The following table gives calculated values of the mean nearest-neighbour distance and band gap for 7 films that contain carbon. All calculations were carried out with WC in SIESTA 5.4.2.

```
crystal         crystal structure    film  mean nearest-neighbour distance (Å)  band gap (eV)
CO2(001)                 P4_12_12   9.9 Å                               1.3478           5.23
PbCO3(010)                   Pnma   7.7 Å                               1.5343           3.33
CdCN2(110)                  I-42d  10.3 Å                               1.4744           2.44
Si7C(11-20)                  P3m1   7.3 Å                               2.1616           0.41
Si2GeC(11-20)                P3m1   8.5 Å                               2.0196           0.00
ZnSnTeC(11-20)                R3m   5.7 Å                               2.1115           0.00
Si3C(11-20)                   R3m   6.6 Å                               2.0009           0.00
```

- Crystals with a larger mean nearest-neighbour distance tended to have a smaller band gap.
- An exception was found in Si7C(11-20) and Si2GeC(11-20). Although the mean nearest-neighbour distance was larger for Si7C(11-20) (2.1616 Å) than for Si2GeC(11-20) (2.0196 Å), the band gap of Si7C(11-20) was larger: 0.41 eV against 0.00 eV.
- For the 3 crystals that contain silicon, the mean band gap was 0.14 eV. For the rest of the table it was 2.75 eV.